Here are 8 crystals of two elements with their cohesive energies. The values were calculated with PBEsol, using VASP. Before these calculations, the structures were relaxed with r2SCAN+rVV10, which is a different method from the one used for the values here. Unlike the other columns, the mean atomic mass is simply worked out from the formula and is not a computed result.

```
crystal         mean atomic mass (u)  cohesive energy (eV/atom)
BN (wurtzite)                     12                       7.38
BN (P6_3/mmc)                     12                       7.37
CO2 (P4_2/mnm)                    15                       6.32
MgC2 (rutile)                     16                       5.60
ZnS (Cmcm)                        49                       2.94
CdS (Cmcm)                        72                       2.71
PbO (P4/nmm)                     112                       4.47
PbS (Cmcm)                       120                       3.87
```

The mean atomic mass and the cohesive energy mostly move in opposite directions here, with a higher mean atomic mass usually meaning a lower cohesive energy. The tendency does not hold for PbO and ZnS. Although PbO has a higher mean atomic mass (112 u against 49 u), its cohesive energy (4.47 eV/atom) is higher than that of ZnS (2.94 eV/atom). If you separate out the 3 crystals that contain sulfur, their mean cohesive energy is 3.17 eV/atom, compared with 6.23 eV/atom for the rest. Of the crystals in the table, BN (wurtzite) has the highest cohesive energy (7.38 eV/atom) and CdS the lowest cohesive energy (2.71 eV/atom).